Calculated mean nearest-neighbour distance and effective electron mass for crystals of space group C222

For this report, 12 crystals of space group C222 were studied. Their mean nearest-neighbour distance and effective electron mass, as calculated with r2SCAN in VASP 6.6.1, are shown in the table. The mean atomic mass is included for comparison. It is found from the formula rather than from the calculations.

```
crystal       mean nearest-neighbour distance (Å)  mean atomic mass (u)  electron mass (mₑ)
Hf3TiO8                                     2.004                  59.3                1.03
Zr2HfTiO8                                   2.012                  44.7                0.94
HfTi3O8                                     1.944                  37.5                0.73
Y2Sc5InN8                                   2.264                  39.3                0.30
Y2Sc5GaN8                                   2.258                  36.5                0.28
Y2Sc5AlN8                                   2.235                  33.9                0.26
MgCdHgTe3                                   2.818                 120.0                0.10
Cd6Te4SeS                                   2.716                 108.0                0.09
Ga4Cu2AsPSe4                                2.388                  69.0                0.07
ZnCd3HgTe4Se                                2.703                 119.3                0.07
In6AsP5                                     2.564                  76.6                0.06
AlGa5Sb6                                    2.658                  92.2                0.04
```

Of the crystals in the table, Hf3TiO8 has the largest effective electron mass, at 1.03 mₑ, and AlGa5Sb6 has the smallest effective electron mass, at 0.04 mₑ. In most cases, a crystal with a larger mean nearest-neighbour distance has a smaller effective electron mass. MgCdHgTe3 and In6AsP5 go against this tendency. MgCdHgTe3 has the larger mean nearest-neighbour distance of the two (2.818 Å against 2.564 Å), but its effective electron mass (0.10 mₑ) is larger than that of In6AsP5 (0.06 mₑ). Likewise, Y2Sc5InN8 does not follow the pattern when it is compared with Y2Sc5AlN8. With 2.264 Å for Y2Sc5InN8 and 2.235 Å for Y2Sc5AlN8, Y2Sc5InN8 has the larger mean nearest-neighbour distance, but its effective electron mass is larger (0.30 mₑ against 0.26 mₑ).